Below are vdW-DF-cx results for 6 films that contain barium. The calculations were run in SIESTA and give the density of states near the Fermi level and work function of each crystal. All calculations start from structures that PBEsol had already relaxed.

```
crystal            crystal structure                    film  DOS within 0.2 eV of the Fermi level (states/eV per atom)  work function (eV)
BaSi(100)                          –  7 Å, Ba at the surface                                                        0.8                2.00
BaSr2Si3(100)                      –  7 Å, Sr at the surface                                                        0.7                2.49
BaCa2Si3(100)                      –  7 Å, Ca at the surface                                                        0.6                2.77
BaSrSi4(100)                   I-4m2                   6.7 Å                                                        0.4                2.83
BaLa2Si3(100)                      –  7 Å, La at the surface                                                        1.1                3.01
Ba2AuPtAs2(11-20)              P-6m2                   6.6 Å                                                        0.7                3.15
```

Within this set, the work function does not follow the density of states near the Fermi level in any evident way. The density of states near the Fermi level of BaLa2Si3(100) is the highest in this set, at 1.1 states/eV per atom. At the other end, BaSrSi4(100) has a density of states near the Fermi level of 0.4 states/eV per atom.